**The surface energy, net spin moment per atom and work function of films that contain oxygen, as calculated**

Listed below are 11 films that contain oxygen with their surface energy, net spin moment per atom and work function. All values were calculated with r2SCAN in VASP.

```
crystal	crystal structure	film	surface energy (J/m²)	net moment per atom (μB)	work function (eV)
LiFeO2(001)	I4_1/amd	6.1 Å	0.950	1.220	4.503
CrO2(100)	P4_2/mnm	4.4 Å	1.248	0.667	6.307
Sr2FeO3(001)	Immm	12.4 Å	0.717	0.661	1.414
VO2(101)	P4_2/mnm	7.2 Å	1.109	0.333	5.139
TiRuO4(010)	Cmmm	6.6 Å	0.653	0.333	5.735
CoPtO2(11-20)	R-3m	7.0 Å	1.683	0.216	4.579
MgCuO3(0001)	R-3	13.7 Å	0.892	0.200	7.704
InMoO4(010)	Cmmm	13.6 Å	0.772	0.167	4.929
HfVO4(010)	Cmmm	9.9 Å	0.992	0.167	5.130
NiAsO4(100)	I4_1md	9.3 Å	0.738	0.167	7.573
TiNbO4(100)	I-4m2	7.8 Å	0.812	0.007	3.684
```

When the crystals are compared by surface energy and by net spin moment per atom, no clear connection between the two is found. The net spin moment per atom is largest for LiFeO2(001) (1.220 μB) and smallest for TiNbO4(100) (0.007 μB).